### Calculated mean nearest-neighbour distance and band gap of sheets that contain gallium

The table lists the mean nearest-neighbour distance and band gap of 7 sheets that contain gallium, calculated with LDA in GPAW.

| crystal | form | mean nearest-neighbour distance (Å) | band gap (eV) |
|---|---|---|---|
| GaSnBiTe4 | single layer | 2.940 | 0.0 |
| GaSbTe2Se | single layer | 2.766 | 0.0 |
| GaSb | turned 180°, Sb over Ga | 2.740 | 0.0 |
| Ga2GeSe4 | single layer | 2.531 | 0.0 |
| AlGa2In3Se3S3 | single layer | 2.458 | 2.1 |
| Ga3SbSe6 | single layer | 2.450 | 0.0 |
| GaCuAsCl | single layer | 2.381 | 0.0 |

The mean nearest-neighbour distance does not follow the band gap in any clear way here. Of all entries, GaSnBiTe4 has the largest mean nearest-neighbour distance (2.940 Å) and GaCuAsCl the smallest (2.381 Å).